Computed values of ionisation energy and minimum direct gap for films with (110) faces

Values of ionisation energy and minimum direct gap are given for 17 films with (110) faces. All were obtained from PBEsol calculations performed with GPAW 26.7.0. Before these calculations, the structures had been relaxed with r2SCAN.

```
crystal          crystal structure    film  ionisation energy (eV)  minimum direct gap (eV)
TiRhAs(110)           half-Heusler   8.2 Å                     4.2                      0.2
MgTe(110)                rock salt  12.5 Å                     4.9                      0.6
Pb2SeS(110)                 P4/mmm   9.0 Å                     4.4                      0.7
ZnSnSb2(110)                 I-42d   4.4 Å                     4.7                      0.8
GaAs(110)              zinc blende   6.1 Å                     5.0                      0.8
SrMgSe2(110)                P4/mmm   8.9 Å                     4.6                      0.9
BeSiAs2(110)                 I-42d   7.5 Å                     5.2                      1.0
MgPb2Te2Se(110)               I4mm   6.3 Å                     4.7                      1.4
InSb(110)              zinc blende   4.7 Å                     4.7                      1.4
CaC2(110)                   I4/mmm  10.8 Å                     5.0                      1.7
ZnTe(110)              zinc blende   8.7 Å                     5.2                      1.9
AlN(110)               zinc blende   4.7 Å                     5.2                      2.1
HfSnO4(110)                 I4_1md   7.2 Å                     7.8                      2.2
SnSiO4(110)                 C222_1   5.1 Å                     8.1                      3.0
LiSi2N3(110)                Cmc2_1  13.8 Å                     5.4                      3.8
Li3ICl2(110)                I4/mmm  11.0 Å                     6.3                      5.1
LiCl(110)                rock salt   8.9 Å                     6.3                      5.1
```

In general, the minimum direct gap is larger where the ionisation energy is higher. MgTe(110) and SrMgSe2(110) are one exception. MgTe(110) has the higher ionisation energy of the two, 4.9 eV compared with 4.6 eV, while its minimum direct gap, 0.6 eV, is smaller than that of SrMgSe2(110), 0.9 eV. Among the crystals, the 3 that contain tin average 6.9 eV in ionisation energy, against 5.1 eV for the remainder. The ionisation energy ranges from 4.2 eV for TiRhAs(110) to 8.1 eV for SnSiO4(110).